For 7 crystals of space group R-3, minimum direct gap and elastic constant C11 were calculated with PBE, using VASP 6.6.1. The results are collected below.

```
crystal    minimum direct gap (eV)  C11 (GPa)
W3MoO12                      0.412     319.22
Li2NbBiO6                    1.544     217.21
La2AlBiO6                    2.357     230.74
MgTiB2O6                     2.849     330.13
Li2NbAsO6                    2.874     305.18
NaNbO3                       4.083     192.32
MgHfO3                       5.102     289.92
```

The table shows no clear relation between minimum direct gap and elastic constant C11. The largest minimum direct gap belongs to MgHfO3 with 5.102 eV, the smallest minimum direct gap to W3MoO12 with 0.412 eV.